### Computed density, elastic constant C13 and elastic constant C11 of selected crystals that contain iron

The table lists the density, elastic constant C13 and elastic constant C11 of 9 crystals that contain iron, calculated with EAM in LAMMPS 22 Jul 2025. The mean atomic mass is not a calculated result but follows directly from the chemical formula.

```json
[
  {"crystal": "Fe4CoPt5", "structure": "P4/mmm", "mean atomic mass (u)": 126, "density (g/cm³)": 16.257, "C13 (GPa)": 197.11, "C11 (GPa)": 324.07},
  {"crystal": "Fe6CoNi", "structure": "P4/mmm", "mean atomic mass (u)": 57, "density (g/cm³)": 8.102, "C13 (GPa)": 147.88, "C11 (GPa)": 300.11},
  {"crystal": "Fe2Co5Ni3", "structure": "P3m1", "mean atomic mass (u)": 58, "density (g/cm³)": 8.697, "C13 (GPa)": 93.91, "C11 (GPa)": 254.72},
  {"crystal": "FeCo2Pd", "structure": "P4mm", "mean atomic mass (u)": 70, "density (g/cm³)": 9.468, "C13 (GPa)": 163.06, "C11 (GPa)": 249.51},
  {"crystal": "Fe5Co6CuPt2", "structure": "P4mm", "mean atomic mass (u)": 78, "density (g/cm³)": 11.171, "C13 (GPa)": 180.59, "C11 (GPa)": 241.49},
  {"crystal": "Fe8Ni3Pt", "structure": "P-3m1", "mean atomic mass (u)": 68, "density (g/cm³)": 9.697, "C13 (GPa)": 75.82, "C11 (GPa)": 237.86},
  {"crystal": "FeNi3Pd2", "structure": "P4mm", "mean atomic mass (u)": 74, "density (g/cm³)": 9.850, "C13 (GPa)": 140.91, "C11 (GPa)": 220.63},
  {"crystal": "FeNiPd2", "structure": "P4/mmm", "mean atomic mass (u)": 82, "density (g/cm³)": 10.247, "C13 (GPa)": 153.78, "C11 (GPa)": 210.68},
  {"crystal": "Fe7Co4Ni3", "structure": "P4mm", "mean atomic mass (u)": 57, "density (g/cm³)": 8.321, "C13 (GPa)": 148.74, "C11 (GPa)": 182.91}
]
```

The highest elastic constant C11 in the table is found for Fe4CoPt5, with 324.07 GPa. The lowest elastic constant C11 is that of Fe7Co4Ni3, with 182.91 GPa. Sorting the crystals by elastic constant C11 does not produce any clear ordering in elastic constant C13. Although the elastic constant C11 of Fe5Co6CuPt2 (241.49 GPa) is close to that of Fe8Ni3Pt (237.86 GPa), their elastic constant C13 differs markedly: 180.59 GPa against 75.82 GPa. Grouping the table by whether the crystals contain nickel gives a mean elastic constant C11 of 234.49 GPa for those 6 crystals and 271.69 GPa for the others.